# Calculated densities of states near the Fermi level for crystals that contain silicon

Calculated densities of states near the Fermi level of 16 crystals that contain silicon. Method LDA, program FLEUR. The structures used had been relaxed with PBEsol. The mean atomic mass is not calculated but taken from the formula.

\begin{tabular}{lrrr}
\hline
crystal & structure & DOS within 0.2 eV of the Fermi level (states/eV per atom) & mean atomic mass (u) \\
\hline
CoNiRuSi6 & Imm2 & 0.361 & 43.02 \\
HfTiSi2 & P2\_1/m & 0.274 & 70.63 \\
TiPtSi2 & Pmn2\_1 & 0.431 & 74.78 \\
ZrTaSi2 & Pmmm & 0.541 & 82.09 \\
TiNbSi2 & Cmmm & 0.548 & 49.24 \\
Co2RuSi6 & P-3m1 & 0.356 & 43.05 \\
Ru2SiGe & Pmn2\_1 & 0.706 & 75.71 \\
Zr2RuSi & P6\_3/mmc & 0.765 & 77.90 \\
Ti2ZnSi & Pmmm & 0.774 & 47.30 \\
ZrTaSi2Ge2 & C2 & 0.259 & 78.93 \\
MnNi2Si & Heusler & 0.726 & 50.10 \\
SiSn3 & P3m1 & 0.106 & 96.05 \\
Hf3Co3SiGe2 & P-62m & 0.720 & 98.40 \\
PtSiC & half-Heusler & 0.441 & 78.39 \\
MnCo2Si & Heusler & 0.383 & 50.22 \\
LaIrSi3 & I4mm & 0.326 & 83.08 \\
\hline
\end{tabular}

In this table, density of states near the Fermi level does not follow mean atomic mass in any clear way. For Zr2RuSi and PtSiC, mean atomic mass is nearly equal at 77.90 u and 78.39 u, yet density of states near the Fermi level is 0.765 states/eV per atom and 0.441 states/eV per atom. Ti2ZnSi tops the table in density of states near the Fermi level with 0.774 states/eV per atom, and SiSn3 comes last with 0.106 states/eV per atom.